The density and product of resistivity and mean free path reported here for 10 crystals of space group Immm are calculated values. I obtained them with PBEsol, as implemented in Quantum ESPRESSO 7.5, and list them in the table.

| crystal | density (g/cm³) | resistivity × mean free path (×10⁻¹⁶ Ω m²) |
|---|---|---|
| PtRu2 | 15.9 | 6.29 |
| PtRh2 | 15.8 | 3.39 |
| Hf2TiN3 | 11.5 | 7.27 |
| Nb2VC3 | 7.3 | 7.61 |
| NbMoB4 | 7.2 | 7.51 |
| NbV2C3 | 6.7 | 7.24 |
| TiNbB4 | 5.8 | 8.92 |
| Ti3CN2 | 5.4 | 7.95 |
| YScB4 | 4.5 | 10.81 |
| Li3Sc | 1.4 | 17.35 |

At 15.9 g/cm³, the density of PtRu2 is the highest in the table. The lowest density, 1.4 g/cm³, belongs to Li3Sc. As a rule, though not without exception, a crystal with a higher density has a smaller product of resistivity and mean free path here. I find a departure from this tendency in Nb2VC3 and NbV2C3. The density is 7.3 g/cm³ for Nb2VC3 and 6.7 g/cm³ for NbV2C3, so it is higher for Nb2VC3, yet the product of resistivity and mean free path of Nb2VC3, 7.61 ×10⁻¹⁶ Ω m², is larger than the 7.24 ×10⁻¹⁶ Ω m² of NbV2C3.